## Table of band gaps for crystals that contain scandium

Using LDA as implemented in VASP, the band gaps of 19 crystals that contain scandium were calculated. The results are shown below. All structures used here had first been relaxed with PBEsol. Unlike the other columns, the mean atomic mass comes from the formula alone and not from the calculations.

| crystal | band gap (eV) | mean atomic mass (u) |
|---|---|---|
| ScAl2InN4 (P3m1) | 1.59 | 33.72 |
| ScGeSbTe4 (P2) | 0.00 | 107.11 |
| Sc3TiN4 (Pm-3m) | 0.00 | 29.85 |
| ScB12 (Fm-3m) | 0.00 | 13.44 |
| Sc2Ga5InN8 (P-42m) | 2.06 | 41.59 |
| Sc2AlN3 (C2/c) | 0.39 | 26.49 |
| ScBSe3 (I-4m2) | 0.00 | 58.54 |
| ScAl3 (Cu3Au type) | 0.00 | 31.48 |
| ScGaIn2O6 (R3) | 2.42 | 44.03 |
| ScNbO4 (P-4m2) | 1.80 | 33.64 |
| ScSbS2 (C2/c) | 0.00 | 57.71 |
| YScAl2N4 (P2/m) | 0.54 | 30.48 |
| ScAlN2 (R-3m) | 0.63 | 24.99 |
| Sc2CO (R-3m) | 0.00 | 29.48 |
| ScNbO4 (Pmn2_1) | 2.54 | 33.64 |
| KScZr2O6 (Amm2) | 3.38 | 36.25 |
| Sc2PBr (P4/mmm) | 0.00 | 50.20 |
| ScAlIn2O6 (R3) | 2.84 | 39.76 |
| YSc2In2N5 (C2/m) | 1.31 | 47.85 |

For the 6 crystals in the table that contain oxygen, the mean band gap comes to 2.16 eV. The remaining crystals have a mean of 0.50 eV. In this table, the band gap and the mean atomic mass show no clear relation to each other.